### Single layers that contain sulfur: density of states near the Fermi level and maximum atomic spin moment

The table below holds the density of states near the Fermi level and maximum atomic spin moment for 10 single layers that contain sulfur. All values are computed with LDA in GPAW. All structures come from an earlier relaxation with PBE, and I used them as they were.

| crystal | DOS within 0.2 eV of the Fermi level (states/eV per atom) | max. spin moment of an atom (μB) |
|---|---|---|
| Mn2BiPS6 | 0.70 | 3.370 |
| HfVSe3S | 0.55 | 1.105 |
| Hf2VSe2S4 | 0.51 | 1.019 |
| Zr2VSe2S4 | 0.51 | 0.996 |
| HfVS4 | 0.55 | 0.906 |
| ZrTiVS6 | 0.55 | 0.839 |
| Ti2VSe2S4 | 0.58 | 0.359 |
| ReW2SeS5 | 0.53 | 0.266 |
| VW2SeS5 | 0.43 | 0.001 |
| V2WS6 | 0.57 | 0.000 |

Knowing the density of states near the Fermi level of a crystal in this table tells little about its maximum atomic spin moment. Averaged over the 3 crystals that contain tungsten, the maximum atomic spin moment is 0.089 μB. For the rest it is 1.228 μB.